Table: Young's modulus and lattice parameter a of crystals of the CsCl type that contain cobalt

Below are the Young's modulus and lattice parameter a of 6 crystals of the CsCl type that contain cobalt. None of these values is measured: each was calculated with PBE, using VASP 6.6.1.

```
crystal  Young's modulus (GPa)   a (Å)
TiCo                       177  2.9810
CoGe                        99  2.9296
GaCo                       177  2.8817
MnCo                       264  2.8529
AlCo                       273  2.8516
BeCo                       298  2.5914
```

The Young's modulus ranges from 99 GPa for CoGe to 298 GPa for BeCo. There is a general tendency for the Young's modulus to fall as the lattice parameter a rises: a larger lattice parameter a mostly goes with a lower Young's modulus. TiCo and CoGe go against this tendency. The lattice parameter a is larger for TiCo (2.9810 Å) than for CoGe (2.9296 Å), whereas the Young's modulus of TiCo, 177 GPa, is higher than that of CoGe, 99 GPa.